Calculated effective hole mass and effective electron mass (method optB88-vdW, code SIESTA 5.4.2) are tabulated for 11 crystals of space group R3m.

```
crystal   hole mass (mₑ)  electron mass (mₑ)
InBN2                0.3               0.160
GaBN2                0.6               0.447
GaSe                 0.2               0.088
ZnTe                 0.2               0.083
Zn5Se2S3             0.3               0.137
InPO3                0.8               0.146
WS2                  0.7               0.606
Cd7Se3S4             0.3               0.084
NaPO3                2.0               0.571
Al5As3P2             0.3               0.332
SiSnC2               0.4               0.320
```

Where the effective electron mass is larger, the effective hole mass is usually larger too. Compare Al5As3P2 and InPO3: effective electron mass 0.332 mₑ and 0.146 mₑ, effective hole mass 0.3 mₑ and 0.8 mₑ. Despite the larger effective electron mass, Al5As3P2 has the smaller effective hole mass. Averaged over the 3 crystals that contain phosphorus, the effective hole mass is 1.0 mₑ, against 0.4 mₑ for the rest.